### Density and Poisson's ratio computed for crystals that contain cobalt

We calculated the density and Poisson's ratio of 7 crystals that contain cobalt with SevenNet-l3i5, using SevenNet. The results are listed below.

| crystal | structure | density (g/cm³) | Poisson's ratio |
|---|---|---|---|
| Co2NiCu | P2/m | 8.932 | 0.33 |
| CoF2 | P4_2/mnm | 4.416 | 0.37 |
| MgCo4Ge | P-6m2 | 7.647 | 0.34 |
| Co3Ni2Si10 | Immm | 4.917 | 0.41 |
| Zr3Co3Si2Ge | P-6 | 7.098 | 0.34 |
| CoPd2Rh | C2/m | 10.874 | 0.35 |
| MnCoPd3Pt3 | P-4m2 | 14.143 | 0.33 |

There is a tendency for the density to be lower when the Poisson's ratio is higher. CoPd2Rh and MgCo4Ge run counter to this tendency. The Poisson's ratio of CoPd2Rh (0.35) exceeds that of MgCo4Ge (0.34), whereas the density of CoPd2Rh (10.874 g/cm³) is higher than that of MgCo4Ge (7.647 g/cm³). MnCoPd3Pt3 has the highest density in the table, 14.143 g/cm³, and CoF2 has the lowest density, 4.416 g/cm³.